Calculated elastic constant C13, shear modulus, Poisson's ratio and longitudinal speed of sound of crystals that contain strontium

Below, 15 crystals that contain strontium are listed together with their elastic constant C13, shear modulus, Poisson's ratio and longitudinal speed of sound, which were obtained from rigid-ion Morse calculations in LAMMPS.

```
crystal       structure  C13 (GPa)  shear modulus (GPa)  Poisson's ratio  longitudinal speed of sound (km/s)
Ba4SrO5            I4/m       18.8                   31            0.280                                4.13
Sr4CaO5            I4/m       31.2                   45            0.268                                5.45
Sr4ZrO6            R-3c       43.7                   33            0.304                                4.85
Sr3TiO5          I4/mcm       46.8                   36            0.258                                4.88
SrCaZr2O6        P4/mmm       67.5                   99            0.272                                8.15
Sr3ZrTiO7          I4mm       73.5                   72            0.275                                6.82
Sr3Zr2SnO9       P4/mmm       77.4                   99            0.260                                7.40
Sr2ZrSnO6          P4mm       80.2                   97            0.257                                7.22
BaSr2Ti3O9        P-3m1       81.7                   92            0.266                                7.33
BaSrZr2O6         I-42m       87.9                   98            0.244                                7.08
BaSr2TiSn2O9      P-3m1       89.8                   91            0.260                                6.69
Ba2SrSn3O9        P-3m1       91.1                   92            0.252                                6.34
Sr2CaTi2O7         I4mm      104.0                   70            0.288                                7.16
SrAl2SnO6        P4/mmm      137.7                   73            0.335                                7.16
SrZrAl2O6        P4/mmm      142.0                   87            0.316                                7.74
```

Crystals with a higher shear modulus tend to have a higher longitudinal speed of sound as well. An exception is found in BaSrZr2O6 and SrZrAl2O6: the shear modulus of BaSrZr2O6 is higher (98 GPa against 87 GPa), yet its longitudinal speed of sound is lower (7.08 km/s against 7.74 km/s). The 5 crystals that contain tin have a mean shear modulus of 90 GPa. For the others, the mean is 66 GPa.